The table lists the ionisation energy, band gap and electron affinity of 8 sheets that contain bismuth, calculated with SCAN in VASP 6.6.1. Before the properties were calculated, each structure had been relaxed at the PBE+D3(BJ) level.

```
crystal              form  ionisation energy (eV)  band gap (eV)  electron affinity (eV)
BiI3         single layer                   6.705           2.74                    3.97
BiSbTeSe2    single layer                   5.766           1.03                    4.73
BiSbTe3      single layer                   5.199           0.89                    4.31
Bi2Sb2Te3S3  single layer                   5.582           0.87                    4.71
MnBiSbTe4    single layer                   4.653           0.59                    4.07
Bi2Te2Se         2 layers                   5.168           0.57                    4.59
MnBi2Te4         2 layers                   4.614           0.53                    4.09
BiSbTe2Se        2 layers                   4.979           0.51                    4.47
```

When the crystals were compared pairwise, the one with the higher ionisation energy usually also had the larger band gap. Compared with BiSbTe3, Bi2Sb2Te3S3 had a higher ionisation energy (5.582 eV against 5.199 eV) but a smaller band gap (0.87 eV against 0.89 eV), contrary to the trend. Of the crystals in the table, BiI3 had the highest ionisation energy (6.705 eV) and MnBi2Te4 the lowest ionisation energy (4.614 eV).